Crystals that contain germanium, computed Poisson's ratio and elastic constant C12

For 17 crystals that contain germanium, Poisson's ratio and elastic constant C12 were computed. The method was MACE-MPA-0, and the program was MACE. The table shows the results. These calculations do not show whether all of these crystals can be made. Some exist only on paper.

```
crystal                     Poisson's ratio  C12 (GPa)
CsGeBr3 (cubic perovskite)             0.25       9.33
SiGe11 (P3m1)                          0.26      46.20
ZrTiGe (P-62m)                         0.26      96.67
SiGe5N8 (I-4)                          0.28     149.85
Mn2Co2SiGe (P-6m2)                     0.29     137.69
Ti3Ni3Si2Ge (P-62m)                    0.29      87.64
FeGe2 (P4/mmm)                         0.30      92.57
Mn2CoCuGe2 (P-6m2)                     0.30     116.51
Ge4TeSe3 (R3m)                         0.31      22.97
Ge2PbC (R3m)                           0.31      43.64
GeSnO4 (I-4m2)                         0.32      76.23
NbGeO4 (R-3m)                          0.33     140.21
Fe3Ge (Cu3Au type)                     0.34     152.79
Cd2SiGeO6 (R3)                         0.34     131.06
Ge3Sb4 (P31c)                          0.39      27.87
GeSnPbC (P3m1)                         0.40      54.35
CaHgGeSe3 (P-6)                        0.43      25.41
```

CaHgGeSe3 has the highest Poisson's ratio in the table, 0.43. The lowest Poisson's ratio belongs to CsGeBr3, with 0.25. Here the Poisson's ratio says little about the elastic constant C12. No clear trend is seen.